### Computed values of shear modulus, elastic constant C33, elastic constant C12 and elastic constant C44 for crystals that contain sulfur

Listed here are 11 crystals that contain sulfur together with their shear modulus, elastic constant C33, elastic constant C12 and elastic constant C44, each value having been calculated at the MACE-MPA-0+D3(BJ) level in MACE.

```
crystal                shear modulus (GPa)  C33 (GPa)  C12 (GPa)  C44 (GPa)
Zn5HgS6 (P3m1)                       26.15      139.0      61.04      21.03
Sn2SeS3 (P3m1)                       22.16       40.4      41.28      10.13
CuInS2 (R-3m)                        12.22      223.3      40.19       2.87
Al4In4Te2Se3S3 (P3m1)                16.19       46.6      24.79      11.75
W2Mo2SeS7 (P3m1)                     40.99       64.2      60.66      11.72
Ga2SeS (P3m1)                        21.89       45.9      32.36      11.48
CuSiBiS (R3m)                        20.81      121.3      50.65      15.82
Sn2Se3S (P3m1)                       17.77       31.2      33.33       8.41
GeS2 (P4_2/nmc)                       9.60        9.5       3.75       2.01
Ga4Se3S (P3m1)                       21.99       52.7      29.95      12.61
In4SeS3 (R3m)                        19.55       52.4      28.10      12.62
```

The extremes of the elastic constant C12 in this set are Zn5HgS6, at 61.04 GPa, and GeS2, at 3.75 GPa, the former being the highest and the latter the lowest. As a rule, those crystals whose shear modulus is higher also have an elastic constant C12 that is higher. Not every pair follows the trend. Ga4Se3S, whose shear modulus is higher than that of CuInS2 (21.99 GPa versus 12.22 GPa), has an elastic constant C12 of 29.95 GPa, which is lower than the 40.19 GPa found for CuInS2.